**Computed Young's modulus, Poisson's ratio and bulk modulus of crystals that contain tungsten**

Below are 14 crystals that contain tungsten with their Young's modulus, Poisson's ratio and bulk modulus. The values were calculated with PET-OMAD-S, using UPET 0.3.1.

```json
[
  {"crystal": "NbWSi2Ge2", "structure": "Cm", "Young's modulus (GPa)": 310, "Poisson's ratio": 0.2009, "bulk modulus (GPa)": 172.6},
  {"crystal": "ZnWS4", "structure": "P2/c", "Young's modulus (GPa)": 32, "Poisson's ratio": 0.2752, "bulk modulus (GPa)": 23.7},
  {"crystal": "ZrNbW", "structure": "Imma", "Young's modulus (GPa)": 115, "Poisson's ratio": 0.3845, "bulk modulus (GPa)": 165.3},
  {"crystal": "TiW2", "structure": "I4/mmm", "Young's modulus (GPa)": 177, "Poisson's ratio": 0.3575, "bulk modulus (GPa)": 207.3},
  {"crystal": "PtRuW2", "structure": "Pmm2", "Young's modulus (GPa)": 355, "Poisson's ratio": 0.3057, "bulk modulus (GPa)": 304.4},
  {"crystal": "NbWMo2", "structure": "F-43m", "Young's modulus (GPa)": 231, "Poisson's ratio": 0.3407, "bulk modulus (GPa)": 241.8},
  {"crystal": "V2RuW", "structure": "Heusler", "Young's modulus (GPa)": 307, "Poisson's ratio": 0.2937, "bulk modulus (GPa)": 247.7},
  {"crystal": "Li4WO4", "structure": "I4/m", "Young's modulus (GPa)": 180, "Poisson's ratio": 0.1880, "bulk modulus (GPa)": 96.3},
  {"crystal": "AlRh2W", "structure": "P4/mmm", "Young's modulus (GPa)": 328, "Poisson's ratio": 0.2704, "bulk modulus (GPa)": 238.0},
  {"crystal": "Nb2V2WC5", "structure": "R-3m", "Young's modulus (GPa)": 389, "Poisson's ratio": 0.2830, "bulk modulus (GPa)": 298.6},
  {"crystal": "WSO2", "structure": "P4/mmm", "Young's modulus (GPa)": 242, "Poisson's ratio": 0.2718, "bulk modulus (GPa)": 176.7},
  {"crystal": "WSb2O6", "structure": "Aea2", "Young's modulus (GPa)": 96, "Poisson's ratio": 0.2861, "bulk modulus (GPa)": 74.7},
  {"crystal": "WMoO6", "structure": "P4/nmm", "Young's modulus (GPa)": 203, "Poisson's ratio": 0.2597, "bulk modulus (GPa)": 140.9},
  {"crystal": "WSnSe4", "structure": "Imma", "Young's modulus (GPa)": 46, "Poisson's ratio": 0.2615, "bulk modulus (GPa)": 32.1}
]
```

The Young's modulus ranges from 32 GPa for ZnWS4 to 389 GPa for Nb2V2WC5. In most cases, the crystal with the higher bulk modulus also has the higher Young's modulus. NbWMo2 and NbWSi2Ge2 go against this. The bulk modulus of NbWMo2 is higher (241.8 GPa against 172.6 GPa), but its Young's modulus is lower (231 GPa against 310 GPa). ZrNbW and Li4WO4 do not fit the tendency either. With 165.3 GPa, the bulk modulus of ZrNbW is higher than the 96.3 GPa of Li4WO4, but the Young's modulus of ZrNbW is lower, at 115 GPa against 180 GPa.